The effective electron mass and effective hole mass shown for these 13 crystals of four elements come from revPBE calculations run in GPAW.

```
crystal    structure  electron mass (mₑ)  hole mass (mₑ)
ZnCdSeS         Pmm2                0.11            0.26
BaHfAl2O6     P4/mmm                0.58            2.25
YSc2InN4        P4mm                0.29            0.40
LuAl2GaO6         R3                0.35            3.36
AlGaInP3        Imm2                0.12            0.23
Li2TaPO6          R3                1.10            2.49
Sr2TiPbO6      Fm-3m                0.38            1.23
YAlGaN3         Imm2                0.17            0.39
MgZn2SeS2       P3m1                0.17            0.39
LaPb2PO6       Fm-3m                0.33            0.48
LaAl2BiO6        R32                0.34            1.76
ZnIn4HgS8      F-43m                0.08            1.09
CaHfAl2O6     P4/mmm                0.61            0.85
```

Of the crystals listed, LuAl2GaO6 has the largest effective hole mass, at 3.36 mₑ, and AlGaInP3 the smallest, at 0.23 mₑ. Where the effective electron mass is larger, the effective hole mass is usually larger as well. Compared with ZnIn4HgS8, YAlGaN3 has the larger effective electron mass (0.17 mₑ against 0.08 mₑ) and still the smaller effective hole mass (0.39 mₑ against 1.09 mₑ). A mean effective hole mass of 1.77 mₑ holds for the 7 crystals that contain oxygen, and one of 0.46 mₑ for the others.